**A table of computed elastic constant C12 and elastic constant C33 for crystals that contain selenium**

Computed values of the elastic constant C12 and elastic constant C33 are given for 13 crystals that contain selenium. We used r2SCAN+rVV10 within the unnamed code.

| crystal | structure | C12 (GPa) | C33 (GPa) |
|---|---|---|---|
| MoSeS | R3m | 53.6 | 45 |
| Al4TeSe2S | P3m1 | 26.5 | 32 |
| Ni2SeS | P-6m2 | 139.6 | 194 |
| TaSe2 | P6_3/mmc | 56.3 | 49 |
| Ga2SeS | P-3m1 | 29.8 | 36 |
| InAgSe2 | I-42d | 49.6 | 62 |
| MoSe2 | P6_3/mmc | 45.9 | 47 |
| WSe2 | P6_3/mmc | 42.5 | 48 |
| In4TeSe2S | P3m1 | 23.5 | 32 |
| In2SeS | P-3m1 | 25.9 | 36 |
| Ga2TeSe | P6_3mc | 22.9 | 33 |
| Bi2Te2Se | R-3m | 19.9 | 33 |
| Ge2SeS | R-3m | 27.4 | 115 |

Crystals with a higher elastic constant C33 tend to have a higher elastic constant C12. The trend is not strict. The trend does not hold for Ge2SeS and MoSeS. Ge2SeS has an elastic constant C33 of 115 GPa, which is higher than the 45 GPa of MoSeS. Its elastic constant C12 of 27.4 GPa is still lower than the 53.6 GPa of MoSeS.